### Density and mean nearest-neighbour distance across a set of crystals of space group P-6m2

Calculated values of density and mean nearest-neighbour distance for 13 crystals of space group P-6m2 are collected in the table. The calculations used PBE in VASP. Unlike the other columns, the mean atomic mass comes from the formula, not from the calculations.

```
crystal      mean atomic mass (u)  density (g/cm³)  mean nearest-neighbour distance (Å)
HfAlN2F                      50.5             7.18                               1.9409
LaBe2N2Cl                    36.7             4.72                               2.0629
YNb3C3                       57.7             5.88                               2.1318
TiMo2CN2                     46.6             7.67                               2.1667
Ti3GeS4O                     40.1             3.73                               2.2873
ScCo6AsP3                    51.5             7.19                               2.2944
Ta4AlInC2                   111.2            12.21                               2.3774
Y4P2O3                       51.7             4.66                               2.4284
Ni5CuRu                      65.4             9.35                               2.5076
MgMn6Al3As3                  50.7             5.84                               2.5668
LiCo6Bi4                    108.8            10.17                               2.5792
LaGaCd                      107.0             6.88                               2.9697
KZnSb                        75.4             3.83                               3.0196
```

- Of the crystals in the table, KZnSb has the largest mean nearest-neighbour distance, 3.0196 Å, and HfAlN2F the smallest mean nearest-neighbour distance, 1.9409 Å.
- A tendency is clear: where the mean nearest-neighbour distance is larger, the mean atomic mass is mostly higher too.
- MgMn6Al3As3 runs against this: its mean nearest-neighbour distance is larger than that of YNb3C3 (2.5668 Å against 2.1318 Å), yet its mean atomic mass, 50.7 u, is lower than the 57.7 u of YNb3C3.
- A clear contrast appears between MgMn6Al3As3 and LiCo6Bi4: nearly equal in mean nearest-neighbour distance (2.5668 Å, 2.5792 Å), they differ in mean atomic mass (50.7 u, 108.8 u).

Compared with measurement, PBE usually overestimates volumes slightly and therefore underestimates densities slightly.